## Calculated mean nearest-neighbour distance and surface energy for films that contain phosphorus

Listed below are mean nearest-neighbour distance and surface energy of 9 films that contain phosphorus. All values were calculated with PET-OMat-S using UPET 0.3.1.

<table>
<tr><th>crystal</th><th>crystal structure</th><th>film</th><th>mean nearest-neighbour distance (Å)</th><th>surface energy (J/m²)</th></tr>
<tr><td>Al5As2P3(100)</td><td>Imm2</td><td>5.9 Å</td><td>2.38</td><td>0.85</td></tr>
<tr><td>CaMnCoP2(100)</td><td>I-4m2</td><td>7.6 Å</td><td>2.33</td><td>1.49</td></tr>
<tr><td>AlGaSbP(11-20)</td><td>P3m1</td><td>4.1 Å</td><td>2.40</td><td>0.37</td></tr>
<tr><td>VMnP(100)</td><td>P4/nmm</td><td>6.9 Å</td><td>2.36</td><td>2.10</td></tr>
<tr><td>CoAsP(100)</td><td>P2_1</td><td>10.4 Å</td><td>2.25</td><td>0.85</td></tr>
<tr><td>B2PN(11-20)</td><td>R3m</td><td>4.3 Å</td><td>1.62</td><td>0.87</td></tr>
<tr><td>AlGa3InP5(11-20)</td><td>R3m</td><td>7.8 Å</td><td>2.38</td><td>0.68</td></tr>
<tr><td>Al2GaAs2P(100)</td><td>Imm2</td><td>5.9 Å</td><td>2.42</td><td>0.74</td></tr>
<tr><td>Ga3Sb2P(010)</td><td>Imm2</td><td>19.0 Å</td><td>2.49</td><td>0.44</td></tr>
</table>

The mean nearest-neighbour distance is largest for Ga3Sb2P(010) and smallest for B2PN(11-20). A larger mean nearest-neighbour distance tends to go with a lower surface energy, with some exceptions. An exception is VMnP(100). Its mean nearest-neighbour distance, 2.36 Å, is larger than that of CoAsP(100), 2.25 Å, but its surface energy, 2.10 J/m², is higher than the 0.85 J/m² of CoAsP(100).